Below you'll find 10 crystals that contain sulfur with their volume per atom and density. These are calculated values. The method was MACE-MPA-0+D3(BJ), run in MACE. Mean atomic mass needs no calculation here. The formula alone gives it.

| crystal | structure | volume per atom (Å³) | density (g/cm³) | mean atomic mass (u) |
|---|---|---|---|---|
| Sr2SeS | P4/mmm | 28.5 | 4.17 | 71.57 |
| KBiS2 | Imma | 25.5 | 5.07 | 78.05 |
| CaSn3SeS3 | P4/mmm | 24.6 | 4.81 | 71.42 |
| Na4SeS | P4/mmm | 23.9 | 2.35 | 33.83 |
| ZnHgS2 | Cm | 22.5 | 6.09 | 82.52 |
| ZrHfS4 | P-3m1 | 21.8 | 5.04 | 66.33 |
| As2S3 | C2/m | 21.8 | 3.75 | 49.20 |
| WMoTe2SeS | P3m1 | 21.8 | 8.22 | 107.67 |
| CdCu2GeS4 | Pmn2_1 | 19.5 | 4.68 | 55.05 |
| WMoS4 | P-3m1 | 17.9 | 6.32 | 68.01 |

Crystals with a higher density mostly have a higher mean atomic mass as well. It is a tendency, not a strict rule. Compare ZrHfS4 with Sr2SeS. ZrHfS4 has the higher density of the two, 5.04 g/cm³ against 4.17 g/cm³. Its mean atomic mass is still lower, 66.33 u against 71.57 u.

The atoms of Sr2SeS are heavier than those of ZrHfS4. Even so, Sr2SeS is less dense. Each atom in Sr2SeS has 28.5 Å³ of space, against 21.8 Å³ in ZrHfS4. Since density is mean atomic mass divided by volume per atom, the extra room outweighs the extra mass. The highest density belongs to WMoTe2SeS, with 8.22 g/cm³. The lowest belongs to Na4SeS, with 2.35 g/cm³.